### Band gap and volume per atom of crystals that contain bromine: calculated values

This table gives calculated values of the band gap and volume per atom for 11 crystals that contain bromine. The calculations used PBE and were carried out in GPAW 26.7.0. Of the quantities listed, the mean atomic mass alone is taken from the formula and not from the calculations.

| crystal | structure | mean atomic mass (u) | band gap (eV) | volume per atom (Å³) |
|---|---|---|---|---|
| K3BrCl2 | P-3m1 | 44.7 | 4.516 | 29.6 |
| CsCaBr3 | cubic perovskite | 82.5 | 4.388 | 38.4 |
| SrMgBr4 | R-3m | 71.9 | 2.624 | 30.8 |
| InAgBr2 | P-3m1 | 95.6 | 1.352 | 30.3 |
| Mn2BiBr | P-6m2 | 99.7 | 0.350 | 25.0 |
| BaPbAsBr | Pmm2 | 124.8 | 0.223 | 48.1 |
| BaCu2PBr | I4mm | 75.1 | 0.181 | 24.9 |
| Cu2BrN | P-4m2 | 55.3 | 0.000 | 16.7 |
| Rb4CuPBr3 | P-6m2 | 75.1 | 0.000 | 42.3 |
| Ag2BrF | R-3m | 78.7 | 0.000 | 19.5 |
| ZnHgBiBr | P3m1 | 138.7 | 0.000 | 35.2 |

Among the crystals in the table, 3 contain copper. Their mean band gap is 0.060 eV, compared with 1.682 eV for the remainder. Within this table, the volume per atom and the band gap show no clear relation to each other.

It is known that PBE commonly overestimates volumes by a small margin and correspondingly underestimates densities.